## Young's modulus and elastic constant C12 in crystals of space group P3_121, computed values

Below are 8 crystals of space group P3_121. We calculated their Young's modulus and elastic constant C12 with PBEsol, using Quantum ESPRESSO 7.5.

```
crystal	Young's modulus (GPa)	C12 (GPa)
InPO4	28	13.77
GeS2	27	26.73
Se	48	10.38
BeH2	59	19.70
GeO2	60	22.03
BeF2	45	2.00
S	17	2.72
BeCl2	35	12.81
```

S has the lowest Young's modulus of all entries. GeO2 has the highest Young's modulus. The Young's modulus does not tell you much about the elastic constant C12 here. We see no clear trend.